The table below lists the defect formation energy, maximum shift of a host atom and outward shift of the neighbours of 9 silicon vacancies, as calculated with PET-OMAD-S in UPET 0.3.1.

| crystal | crystal structure | defect | defect formation energy (eV) | max. shift of a host atom (Å) | mean outward shift of neighbours (Å) |
|---|---|---|---|---|---|
| HgSiSeC | – | Si vacancy, sheet, cell of 35 atoms | 0.5 | 0.63 | 0.628 |
| Si4GeC3 | P-43m | Si vacancy, cell of 31 atoms | 1.3 | 1.80 | -0.442 |
| Si6GeSn | Pm | Si vacancy (site 2 of 6), cell of 31 atoms | 1.9 | 0.88 | 0.230 |
| Si2Te | – | Si vacancy (next to 4 Si), sheet, cell of 23 atoms | 2.1 | 1.21 | -0.423 |
| W2MoSi4Ge2 | Cm | Si vacancy (next to 2 Ge, 3 Si and 5 W), cell of 26 atoms | 2.3 | 0.16 | -0.026 |
| W4Si7Ge | Amm2 | Si vacancy (site 4 of 5), cell of 23 atoms | 2.4 | 0.15 | -0.026 |
| Si5Ge7 | R3 | Si vacancy (site 5 of 5), cell of 23 atoms | 2.5 | 0.56 | -0.341 |
| ZrTiSi2 | Pmn2_1 | Si vacancy (next to 2 Si, 3 Ti and 4 Zr), cell of 31 atoms | 2.5 | 0.12 | -0.023 |
| Ta2Si | I4/mcm | Si vacancy, cell of 23 atoms | 3.3 | 0.06 | -0.052 |

On the whole, the defect formation energy is lower where the maximum shift of a host atom is larger, though the tendency is not without exceptions. Compare the Si vacancy in Si2Te with the Si vacancy in HgSiSeC. The maximum shift of a host atom of the Si vacancy in Si2Te is 1.21 Å, that of the Si vacancy in HgSiSeC 0.63 Å, and yet the defect formation energy of the Si vacancy in Si2Te (2.1 eV) is higher than that of the Si vacancy in HgSiSeC (0.5 eV). The largest maximum shift of a host atom in the table belongs to the Si vacancy in Si4GeC3, at 1.80 Å, and the smallest to the Si vacancy in Ta2Si, at 0.06 Å.